Data: electron affinity and band gap of 13 films that contain selenium, each value calculated in VASP with PBE+D3(BJ). The structures used here are those relaxed with PBE.

```
crystal	crystal structure	film	electron affinity (eV)	band gap (eV)
InAgSe2(110)	I-42d	4.4 Å	4.045	1.8
BiSeI(010)	Pnma	6.3 Å	4.062	1.5
ZnHgTeSe(11-20)	R3m	8.8 Å	4.245	1.0
SnSeS(110)	Imma	10.8 Å	5.281	0.6
CdSe(110)	zinc blende	13.1 Å	4.571	1.1
NaGaSe2(101)	I4/mcm	4.9 Å	2.553	2.0
HgSe(110)	zinc blende	11.1 Å	4.997	0.3
Zn3TeSeS(010)	Cm	8.2 Å	3.670	2.0
ZnIn2Se4(101)	I-42m	5.2 Å	4.817	1.4
Cd2SeS(11-20)	P3m1	6.4 Å	4.113	1.8
Zn5Se3S2(100)	I-4m2	8.0 Å	3.814	2.0
AlAgSeS(010)	Cc	12.5 Å	4.093	1.7
ZnHgSe2(11-20)	R3m	8.5 Å	4.559	1.0
```

In the table, SnSeS(110) has the largest electron affinity, at 5.281 eV, and NaGaSe2(101) has the smallest electron affinity, at 2.553 eV. The band gap tends to fall as the electron affinity rises. An exception: ZnIn2Se4(101), with a larger electron affinity than ZnHgTeSe(11-20) (4.817 eV against 4.245 eV), has a band gap of 1.4 eV, which is larger than the 1.0 eV of ZnHgTeSe(11-20).